## Point defects in crystals that contain lead: calculated defect formation energy, gap between filled and empty levels, maximum shift of a host atom and outward shift of the neighbours

We calculated the defect formation energy, gap between filled and empty levels, maximum shift of a host atom and outward shift of the neighbours of 7 point defects in crystals that contain lead with PBEsol, using Quantum ESPRESSO 7.5, and collect the results in the table below.

| crystal | crystal structure | defect | defect formation energy (eV) | gap between filled and empty levels (eV) | max. shift of a host atom (Å) | mean outward shift of neighbours (Å) |
|---|---|---|---|---|---|---|
| Pb6Te2Se3S | Pm | Se-on-Pb antisite (site 2 of 6), cell of 24 atoms | 1.9 | 0.5 | 0.32 | 0.119 |
| PbTiO3 | P4mm | O vacancy (next to 2 Ti), cell of 29 atoms | 4.9 | 0.3 | 0.17 | 0.123 |
| PbGeO3 | cubic perovskite | Pb-on-Ge antisite, cell of 40 atoms | 3.4 | 0.3 | 0.27 | 0.141 |
| Pb5Se2S3 | R-3m | S vacancy (site 1 of 2), cell of 29 atoms | 2.1 | 0.2 | 0.09 | −0.065 |
| ZrTi2Pb3O9 | P4mm | O vacancy (site 2 of 6), cell of 29 atoms | 5.1 | 0.0 | 0.25 | 0.248 |
| PbTe | rock salt | Te-on-Pb antisite, cell of 32 atoms | 0.8 | 0.0 | 0.01 | −0.005 |
| Pb3TeSe2 | P2/m | Se vacancy (site 3 of 3), cell of 23 atoms | 2.1 | 0.0 | 0.13 | −0.112 |

Among the crystals considered, the O vacancy in ZrTi2Pb3O9 has the largest outward shift of the neighbours (0.248 Å), whereas the Se vacancy in Pb3TeSe2 has the smallest outward shift of the neighbours (−0.112 Å). The outward shift of the neighbours and the defect formation energy are positively correlated: where the outward shift of the neighbours is larger, the defect formation energy is usually higher too. For the Te-on-Pb antisite in PbTe and the Se vacancy in Pb3TeSe2 the trend is reversed: the Te-on-Pb antisite in PbTe has the larger outward shift of the neighbours of the two (−0.005 Å against −0.112 Å), while its defect formation energy is lower (0.8 eV against 2.1 eV). The defects are neutral, and their energies refer to atoms exchanged with the pure elements.